Computed densities of states near the Fermi level for crystals of three elements

This entry gives the calculated densities of states near the Fermi level for 11 crystals of three elements, obtained with r2SCAN in the unnamed plane-wave code. The geometries rest on a prior relaxation with r2SCAN+rVV10, a different method from the one used for the values. The formula gives the mean atomic mass directly. It is not an outcome of the calculations.

```
crystal,DOS within 0.2 eV of the Fermi level (states/eV per atom),mean atomic mass (u)
TaPt2S6 (C2/m),0.55,84.8
TaMoSe4 (Cm),0.50,98.8
PtMoS4 (C2/m),0.50,69.9
Ti2TaS6 (C2/m),0.39,52.1
GeSb2S4 (R-3m),0.35,63.5
In2PN (P-3m1),0.34,68.7
Al2PN (P-3m1),0.28,24.7
Ti2CS2 (I4/mmm),0.24,34.4
Ga2IN (P-6m2),0.15,70.1
HgPbSe2 (P-6m2),0.14,141.4
Ge2Sb2Te5 (P-3m1),0.10,114.1
```

No clear pattern connects the densities of states near the Fermi level in this table with the mean atomic masses.